**Crystals of space group Cm: volume per atom, effective hole mass and effective electron mass**

This table presents the volume per atom, effective hole mass and effective electron mass of 11 crystals of space group Cm. The values were computed with LDA using SIESTA. Not every crystal considered here is necessarily one that can be made, because calculations of this kind do not show this, and some exist only on paper.

| crystal | volume per atom (Å³) | hole mass (mₑ) | electron mass (mₑ) |
|---|---|---|---|
| Cd4TeS3 | 26.3 | 0.23 | 0.1 |
| Mg2Zn3CdTe2Se4 | 25.6 | 0.30 | 0.1 |
| Ga3Se2S | 22.8 | 0.23 | 0.1 |
| Mg2ZnCdS4 | 21.9 | 0.50 | 0.2 |
| AlGaSe3 | 21.9 | 0.71 | 0.2 |
| Zn2SeS | 20.6 | 0.35 | 0.1 |
| TaNb3N4O4 | 13.2 | 1.09 | 0.8 |
| YAl2GaN4 | 12.2 | 1.72 | 0.3 |
| Zr2Si2SO7 | 11.8 | 1.48 | 1.7 |
| ScAl2GaN4 | 11.4 | 2.21 | 0.3 |
| B4P3N | 10.0 | 0.36 | 0.6 |

As a rule, those crystals whose volume per atom is larger have an effective electron mass that is smaller. Not every crystal fits. TaNb3N4O4 has a larger volume per atom than ScAl2GaN4 (13.2 Å³ against 11.4 Å³), but a larger effective electron mass (0.8 mₑ against 0.3 mₑ). Similarly, whereas Zr2Si2SO7 has a larger volume per atom than B4P3N (11.8 Å³ and 10.0 Å³ respectively), the effective electron mass of Zr2Si2SO7 is larger than that of B4P3N, with values of 1.7 mₑ and 0.6 mₑ. A mean volume per atom of 11.7 Å³ is found for the 4 entries that contain nitrogen, against 21.6 Å³ for the rest of the table.